For 8 crystals of space group P2/m that contain nitrogen, we calculated the lattice parameter b, volume per atom and band gap with r2SCAN+rVV10, using VASP, and collect the results here.

\begin{tabular}{lrrr}
\hline
crystal & b (Å) & volume per atom (Å³) & band gap (eV) \\
\hline
YAlGa2N4 & 3.139 & 10.5 & 1.4 \\
Y6ScInN8 & 3.409 & 13.9 & 0.9 \\
Y6ScGaN8 & 3.366 & 13.6 & 0.7 \\
Y6ScAlN8 & 3.358 & 13.4 & 0.6 \\
TiTa2NbN4 & 3.080 & 10.4 & 0.0 \\
ZrTa2NbN4 & 3.141 & 11.0 & 0.0 \\
HfTa2NbN4 & 3.127 & 10.8 & 0.0 \\
Zr3Hf3CN5 & 3.224 & 11.9 & 0.0 \\
\hline
\end{tabular}

- The largest volume per atom in the table belongs to Y6ScInN8 (13.9 Å³), the smallest to TiTa2NbN4 (10.4 Å³).
- Crystals with a larger volume per atom tend to have a larger lattice parameter b as well.
- HfTa2NbN4 runs against this trend: its volume per atom is larger than that of YAlGa2N4 (10.8 Å³ against 10.5 Å³), yet its lattice parameter b, at 3.127 Å, is smaller than the 3.139 Å of YAlGa2N4.
- Along the series TiTa2NbN4 10.4 Å³, ZrTa2NbN4 11.0 Å³, HfTa2NbN4 10.8 Å³, the volume per atom goes up at some steps and down at others.
- Averaged over the 3 entries that contain scandium, the volume per atom is 13.6 Å³. For the rest it is 10.9 Å³.

Calculations of this kind do not show whether all of these crystals can be made, and some exist only on paper.